All entries are calculated values: the band gap and effective hole mass of 7 crystals that contain boron, computed with SCAN using VASP 6.6.1. The crystal structures used here had previously been relaxed with r2SCAN.

| crystal | band gap (eV) | hole mass (mₑ) |
|---|---|---|
| KBe2BCl2O3 (R32) | 6.29 | 2.1 |
| LaScB2O6 (R-3) | 5.32 | 1.9 |
| LaScB2Se6 (R-3) | 1.83 | 0.6 |
| InBN2 (R3m) | 1.12 | 0.4 |
| Al2Ga3In2BP8 (Pm) | 1.06 | 0.3 |
| AlBP2 (P3m1) | 0.84 | 0.4 |
| B6AsN5 (Cm) | 0.80 | 0.3 |

A larger band gap is, for most entries, accompanied by a larger effective hole mass. The trend does not hold for Al2Ga3In2BP8 and AlBP2. Although the band gap of Al2Ga3In2BP8, 1.06 eV, is larger than that of AlBP2, 0.84 eV, the effective hole mass of Al2Ga3In2BP8 (0.3 mₑ) is smaller than that of AlBP2 (0.4 mₑ). The band gap ranges from 0.80 eV for B6AsN5 to 6.29 eV for KBe2BCl2O3. Calculations such as these cannot establish that every crystal listed can be made. Some of them exist only on paper.